Below are 12 films with (001) faces that contain oxygen. For each one the ionisation energy, mean nearest-neighbour distance and band gap were calculated with PBE, using Quantum ESPRESSO 7.5.

```
crystal	crystal structure	film	ionisation energy (eV)	mean nearest-neighbour distance (Å)	band gap (eV)
Ba2TiO4(001)	I4/mmm	20.2 Å	3.218	2.22	1.83
NaBiO2(001)	C2/c	7.2 Å	4.373	2.22	1.37
Mg2ZnO3(001)	Immm	13.6 Å	4.406	2.08	1.45
La4Y2O9(001)	C2/m	8.8 Å	4.914	2.30	3.44
KSeClO3(001)	–	7 Å, Se at the surface	5.705	1.82	1.13
ZrO2(001)	I4_1/amd	8.1 Å	5.940	2.08	3.25
TaAlO4(001)	C2/m	6.2 Å	6.810	1.87	4.36
BaWO4(001)	I4_1/a	12.9 Å	6.943	1.96	4.52
HfO2(001)	P2_1/c	5.2 Å	7.075	1.99	4.41
ScNbO4(001)	I4_1/a	5.3 Å	7.114	1.92	3.74
ZnWO4(001)	P2/c	5.0 Å	7.821	1.82	3.88
SiO2(001)	rutile	5.4 Å	7.865	1.68	4.18
```

BaWO4(001) has the largest band gap in the table, 4.52 eV. The smallest band gap belongs to KSeClO3(001), with 1.13 eV. The band gap and the ionisation energy mostly rise together. A crystal with a larger band gap usually has a higher ionisation energy. The trend has exceptions. One is Ba2TiO4(001). Its band gap is 1.83 eV, above the 1.13 eV of KSeClO3(001). But its ionisation energy, 3.218 eV, is lower than the 5.705 eV of KSeClO3(001).